**Point defects in crystals that contain titanium: defect formation energy, outward shift of the neighbours and maximum shift of a host atom**

The defect formation energy, outward shift of the neighbours and maximum shift of a host atom shown here for 10 point defects in crystals that contain titanium are calculated values. VASP 6.6.1 was used, with PBEsol as the method.

| crystal | crystal structure | defect | defect formation energy (eV) | mean outward shift of neighbours (Å) | max. shift of a host atom (Å) |
|---|---|---|---|---|---|
| ZrTiS4 | P2_1/m | Zr vacancy, cell of 23 atoms | 6.15 | -0.2 | 1.33 |
| Ti2SnB | P6_3/mmc | Ti vacancy, cell of 31 atoms | 5.50 | -0.1 | 0.11 |
| ZrTi3O8 | C222 | O vacancy (site 1 of 3), cell of 35 atoms | 5.38 | 0.1 | 0.19 |
| ZrTiPb2O6 | P4mm | O vacancy (next to 2 Ti), cell of 29 atoms | 4.69 | 0.2 | 0.26 |
| TiNbRu2O8 | Cmm2 | Ru vacancy (site 1 of 2), cell of 23 atoms | 3.55 | 0.1 | 0.28 |
| LiTiS2 | P-3m1 | S vacancy, cell of 35 atoms | 3.24 | 0.2 | 0.34 |
| TiBe12 | I4/mmm | Be vacancy (10-fold site), cell of 25 atoms | 1.62 | 0.0 | 0.08 |
| TiNb2MoN4 | P2/m | Nb-on-Ti antisite, cell of 32 atoms | 0.94 | 0.0 | 0.03 |
| HfTi3N4 | Cmmm | Hf-on-Ti antisite (site 1 of 2), cell of 32 atoms | 0.02 | 0.0 | 0.04 |
| Ti3Co3SiGe2 | P-6 | Si-on-Ge antisite (next to 6 Co and 3 Ti), cell of 27 atoms | -0.68 | 0.0 | 0.05 |

In general, the maximum shift of a host atom is larger where the defect formation energy is higher. An exception is found for the Ti vacancy in Ti2SnB and the S vacancy in LiTiS2: the defect formation energy of the Ti vacancy in Ti2SnB is higher (5.50 eV against 3.24 eV), yet its maximum shift of a host atom is smaller (0.11 Å against 0.34 Å). The mean maximum shift of a host atom is 0.59 Å for the 3 crystals that contain zirconium and 0.13 Å for all others. Only neutral defects are considered, and atoms are taken to be exchanged with the pure elements in the energies given.